All 8 point defects in crystals that contain barium in the table were run with r2SCAN in VASP, and the columns give maximum atomic spin moment, defect formation energy and maximum gap near the Fermi level.

```
crystal     crystal structure                                       defect  max. spin moment of an atom (μB)  defect formation energy (eV)  max. gap near the Fermi level (eV)
BaTiAg2S4                I222          Ti-on-Ag antisite, cell of 32 atoms                             1.297                        -0.685                                0.40
BaMn2Sb2               I4/mmm             H interstitial, cell of 26 atoms                             4.151                         0.697                                0.28
BaLiF3       cubic perovskite             F interstitial, cell of 41 atoms                             0.441                         1.532                                5.23
BaCl2                    Pnma  Cl vacancy (12-fold site), cell of 23 atoms                             0.024                         4.657                                4.25
Ba2SrWO6                  R-3           W-on-Ba antisite, cell of 30 atoms                             1.479                         6.925                                1.64
BaTiO3                   Amm2                 Ba vacancy, cell of 29 atoms                             0.404                         9.957                                2.41
BaSr2Ti3O9              P-3m1   Ti vacancy (site 1 of 2), cell of 29 atoms                             0.569                        15.870                                1.28
BaSrHf2O6                Cmmm                 Hf vacancy, cell of 29 atoms                             0.603                        18.000                                3.45
```

Of all entries, the H interstitial in BaMn2Sb2 shows the largest maximum atomic spin moment, 4.151 μB, and the Cl vacancy in BaCl2 the smallest, 0.024 μB. Crystals with a larger maximum atomic spin moment mostly have a smaller maximum gap near the Fermi level, though not in every case. An exception shows up with the F interstitial in BaLiF3, whose maximum atomic spin moment of 0.441 μB is larger than that of the Cl vacancy in BaCl2 (0.024 μB). Its maximum gap near the Fermi level, 5.23 eV, is nonetheless larger than the 4.25 eV of the Cl vacancy in BaCl2. All defects here are neutral, with energies given for atoms exchanged with the pure elements.